Band gaps of crystals that contain sulfur, calculated

We calculated band gaps for 9 crystals that contain sulfur. The runs used PBE in CP2K 2026.2. Results are in the table. The crystal structures were relaxed beforehand with LDA. Mean atomic mass is included for reference. It is derived from the formula alone.

| crystal | structure | band gap (eV) | mean atomic mass (u) |
|---|---|---|---|
| CsTiSeS | Pmm2 | 0.00 | 73 |
| K2TaBiS6 | P4/mmm | 0.00 | 66 |
| AgGaS2 | I-42d | 0.99 | 60 |
| CdNiS2 | Fd-3m | 0.00 | 59 |
| Zn5TeS4 | I-4m2 | 1.19 | 58 |
| Cu2SnS3 | Cc | 0.00 | 57 |
| GaInS3 | Cm | 1.04 | 56 |
| MgZn5S6 | P3m1 | 2.41 | 45 |
| MgZn2S3 | Imm2 | 2.61 | 42 |

Grouped by whether they contain zinc: mean band gap is 2.07 eV for the 3 that do and 0.34 eV for those that do not. Sorting by band gap roughly reverses the order by mean atomic mass. A larger band gap mostly means a lower mean atomic mass. Compare AgGaS2 and Cu2SnS3. Band gap: 0.99 eV and 0.00 eV. Mean atomic mass: 60 u and 57 u. So AgGaS2 has the larger band gap but the higher mean atomic mass.